The table below lists the density of states near the Fermi level and maximum shift of a host atom of 16 carbon interstitials. All values were calculated with PBE in Quantum ESPRESSO.

| crystal | crystal structure | defect | DOS within 0.4 eV of the Fermi level (states/eV per atom) | max. shift of a host atom (Å) |
|---|---|---|---|---|
| Hf | fcc | C interstitial, cell of 28 atoms | 1.343 | 0.050 |
| MnNi3 | Cu3Au type | C interstitial, cell of 33 atoms | 0.875 | 0.074 |
| Ti2AlN | P6_3/mmc | C interstitial, cell of 33 atoms | 0.478 | 0.179 |
| W3Si5Ge | Cm | C interstitial, cell of 28 atoms | 0.242 | 0.227 |
| LaFeSi | P4/nmm | C interstitial, cell of 25 atoms | 0.876 | 0.229 |
| MoGe2 | I4/mmm | C interstitial, cell of 28 atoms | 0.273 | 0.237 |
| Ta3B2 | P4/mbm | C interstitial, cell of 31 atoms | 0.263 | 0.291 |
| CaAl2 | cubic Laves | C interstitial, cell of 25 atoms | 0.430 | 0.349 |
| LaSe | rock salt | C interstitial, cell of 33 atoms | 0.502 | 0.354 |
| RuO2 | P4_2/mnm | C interstitial, cell of 25 atoms | 0.527 | 0.422 |
| V | bcc | C interstitial, cell of 33 atoms | 1.406 | 0.425 |
| Co23B6 | Fm-3m | C interstitial, cell of 30 atoms | 1.054 | 0.433 |
| ZrHfMo4 | F-43m | C interstitial, cell of 25 atoms | 0.662 | 0.525 |
| TaMoN2 | P-3m1 | C interstitial, cell of 37 atoms | 0.364 | 0.883 |
| Nb3S4 | P6_3/m | C interstitial, cell of 29 atoms | 0.314 | 0.925 |
| ZrHf3N4 | I4/mmm | C interstitial, cell of 33 atoms | 0.286 | 1.429 |

The maximum shift of a host atom and the density of states near the Fermi level show no clear relation in this table. Although the C interstitial in W3Si5Ge (0.227 Å) and the C interstitial in LaFeSi (0.229 Å) hardly differ in maximum shift of a host atom, the density of states near the Fermi level is 0.242 states/eV per atom for the first and 0.876 states/eV per atom for the second. In the maximum shift of a host atom column, the top value is found for the C interstitial in ZrHf3N4 and the bottom value for the C interstitial in Hf, 1.429 Å and 0.050 Å respectively. Splitting the table into the 3 crystals that contain nitrogen and the rest gives mean maximum shift of a host atom values of 0.830 Å and 0.349 Å.